For 12 crystals of space group R3, we calculated band gap, effective electron mass and volume per atom with SCAN as implemented in VASP, and the results are collected below.

| crystal | band gap (eV) | electron mass (mₑ) | volume per atom (Å³) |
|---|---|---|---|
| KLiTaNbO6 | 3.25 | 1.2 | 12.5 |
| Sc3BiO6 | 3.30 | 1.2 | 12.7 |
| Sc2AlBiO6 | 3.18 | 0.8 | 11.5 |
| ScAl2BiO6 | 3.34 | 0.6 | 10.4 |
| ScAlBi2O6 | 3.28 | 0.5 | 12.3 |
| YAl3O6 | 5.88 | 0.5 | 9.5 |
| Na2BiSbO6 | 2.07 | 0.4 | 13.5 |
| LuAl3O6 | 5.87 | 0.4 | 9.4 |
| Al3InO6 | 4.45 | 0.4 | 9.4 |
| Si13C | 0.93 | 0.3 | 18.2 |
| Si13Ge | 0.81 | 0.3 | 20.2 |
| Si13Sn | 0.82 | 0.3 | 20.8 |

If we split the table, the 9 crystals that contain oxygen average 11.2 Å³ in volume per atom, the remaining ones 19.7 Å³. For most of these crystals, a larger volume per atom goes along with a smaller band gap. Look at Sc3BiO6 and Sc2AlBiO6 to see that the rule is not strict: Sc3BiO6 has a larger volume per atom (12.7 Å³ against 11.5 Å³), but a larger band gap (3.30 eV against 3.18 eV).